The table below lists the degree of spin polarisation near the Fermi level and volume per atom of 15 crystals of space group P-3m1 that contain oxygen, all calculated with PBE in VASP. Calculations like these do not show whether all of these crystals can be made, and some of them exist only on paper.

```
crystal    degree of spin polarisation (%)  volume per atom (Å³)
Pr2O3                                  100                 15.29
HfV2O6                                 100                  9.65
YTiAl2O6                               100                 11.06
Eu2O3                                  100                 14.73
ScMnAu2O4                              100                 13.50
LaTiAl2O6                              100                 11.86
Ce2SO2                                  98                 18.43
Na2CoNiO4                               78                  9.95
YScTi2O6                                59                 12.32
BaCu2GeO4                               52                 17.48
YScV2O6                                 50                 12.00
TiAl2PbO6                               50                 11.58
CdCu2SnO4                               44                 15.22
CdCu2GeO4                               35                 13.80
MnNi2O3                                  3                  9.76
```

Look at Pr2O3 next to CdCu2SnO4: a volume per atom of 15.29 Å³ against 15.22 Å³ is hardly a difference, but a degree of spin polarisation near the Fermi level of 100 % against 44 % clearly is. Plotting degree of spin polarisation near the Fermi level against volume per atom for this table would show a scatter without a clear trend. Splitting the table helps here. The 3 crystals that contain copper average 44 % in degree of spin polarisation near the Fermi level, while the rest average 78 %.